Below, 11 films that contain tellurium with their ionisation energy and band gap, each value calculated at the PBEsol level in SIESTA 5.4.2. Structures were not relaxed at this level but taken from an r2SCAN relaxation.

```
crystal           crystal structure    film  ionisation energy (eV)  band gap (eV)
CdHgTeS(11-20)                  R3m   8.9 Å                   5.408          1.268
Sc2GeTe4(100)                 I-4m2   5.8 Å                   4.924          0.753
HgCdTe2(110)                 Pmc2_1   4.0 Å                   5.178          1.574
Cd5TeSe2S2(100)               I-4m2   8.6 Å                   5.485          1.294
Zn2CdHg2Te5(010)               Imm2   8.9 Å                   5.052          1.222
Sn3TeSeS(11-20)                P3m1   6.4 Å                   4.552          0.573
Cd4Te2SeS(11-20)                R3m   8.8 Å                   5.559          1.499
Zn5TeSeS3(010)                 Imm2   7.9 Å                   5.242          1.754
ZnHg2Te3(010)                  Imm2  13.3 Å                   4.971          0.882
Cd3TeSe2(110)                Cmc2_1  13.0 Å                   5.632          1.309
Zn4HgTe5(11-20)                 R3m   4.4 Å                   5.425          2.342
```

Of all entries, Cd3TeSe2(110) has the highest ionisation energy, at 5.632 eV. Sn3TeSeS(11-20) has the lowest, at 4.552 eV. There is a positive tendency between ionisation energy and band gap. Where the ionisation energy is higher, the band gap is mostly larger too.

The tendency breaks for Cd5TeSe2S2(100) and HgCdTe2(110). Although the ionisation energy of Cd5TeSe2S2(100) (5.485 eV) is higher than that of HgCdTe2(110) (5.178 eV), the band gap of Cd5TeSe2S2(100) (1.294 eV) is smaller than that of HgCdTe2(110) (1.574 eV). CdHgTeS(11-20) and Zn4HgTe5(11-20) have nearly the same ionisation energy (5.408 eV and 5.425 eV) but clearly different band gap (1.268 eV and 2.342 eV). Splitting the table, the 6 crystals that contain cadmium average 5.386 eV in ionisation energy, against 5.023 eV for all others.